Calculated elastic constant C33 and shear modulus of crystals of space group P3m1

For 14 crystals of space group P3m1, the elastic constant C33 and shear modulus given below were calculated at the rVV10 level using the unnamed code.

```
crystal      C33 (GPa)  shear modulus (GPa)
Pt4Se3SO4        80.45                43.60
PtSeO            85.86                43.11
Mo4Te5S3         56.35                30.11
W2Te3Se          52.86                30.11
Pt2TeSe2S        41.84                29.48
W4Te7Se          51.73                29.44
Mo4Te7Se         50.79                26.91
ScGeSnSbTe5      61.63                23.34
TiSnSeS3         38.22                20.12
Ga4TeSe3         38.33                15.93
Hf2Te3Se         39.30                15.32
Ga3InTe4         34.54                14.64
ZnGe2SnO5        31.45                13.63
PbCl2            17.86                 7.70
```

In terms of elastic constant C33, PtSeO (85.86 GPa) and PbCl2 (17.86 GPa) mark the two ends of the range. A higher elastic constant C33 is, for the most part, accompanied by a higher shear modulus. The tendency does not hold for ScGeSnSbTe5 compared with Pt2TeSe2S. Although the elastic constant C33 of ScGeSnSbTe5 is higher, 61.63 GPa as opposed to 41.84 GPa, its shear modulus of 23.34 GPa is lower than the 29.48 GPa of Pt2TeSe2S. Separating the table into the 3 crystals that contain platinum and the rest gives mean values of elastic constant C33 of 69.38 GPa and 43.01 GPa, respectively.